# Computed maximum gap near the Fermi level and maximum shift of a host atom for nitrogen interstitials

The maximum gap near the Fermi level and maximum shift of a host atom in this table came from PBEsol calculations run in VASP, one for each of the 9 nitrogen interstitials.

| crystal | crystal structure | defect | max. gap near the Fermi level (eV) | max. shift of a host atom (Å) |
|---|---|---|---|---|
| Si3N4 | I-43d | N interstitial, cell of 29 atoms | 2.0 | 0.915 |
| HfSi5N8 | I-4 | N interstitial, cell of 29 atoms | 1.8 | 0.865 |
| AlN | wurtzite | N interstitial, cell of 49 atoms | 2.3 | 0.801 |
| Al4InN5 | R-3m | N interstitial, cell of 41 atoms | 2.1 | 0.724 |
| Si2GeN4 | Cc | N interstitial, cell of 29 atoms | 1.2 | 0.709 |
| Sn3N4 | Fd-3m | N interstitial, cell of 29 atoms | 0.4 | 0.678 |
| GaAlN2 | C222 | N interstitial, −1.5% biaxial strain in the (110) plane, cell of 33 atoms | 1.3 | 0.658 |
| BN | zinc blende | N interstitial, cell of 55 atoms | 1.6 | 0.624 |
| ScGaInN3 | P3m1 | N interstitial, cell of 25 atoms | 0.2 | 0.582 |

Of all the crystals, the N interstitial in AlN had the largest maximum gap near the Fermi level, 2.3 eV, and the N interstitial in ScGaInN3 had the smallest maximum gap near the Fermi level, 0.2 eV. When we lined up maximum shift of a host atom against maximum gap near the Fermi level, the crystals with a larger maximum shift of a host atom mostly had a larger maximum gap near the Fermi level too, though not in every case. The N interstitial in Si3N4 and the N interstitial in AlN were among the cases that broke the trend. With 0.915 Å, the N interstitial in Si3N4 had a maximum shift of a host atom that was larger than the 0.801 Å of the N interstitial in AlN, and still its maximum gap near the Fermi level of 2.0 eV was smaller than the 2.3 eV of the N interstitial in AlN. Likewise, when we put the N interstitial in HfSi5N8 next to the N interstitial in Al4InN5, the N interstitial in HfSi5N8 had the larger maximum shift of a host atom at 0.865 Å compared with 0.724 Å, but for maximum gap near the Fermi level it was the other way round from what the trend suggested, with 1.8 eV for the N interstitial in HfSi5N8 being smaller than 2.1 eV for the N interstitial in Al4InN5. When we split the table, the 3 crystals that contain aluminium averaged a maximum gap near the Fermi level of 1.9 eV and the rest one of 1.2 eV.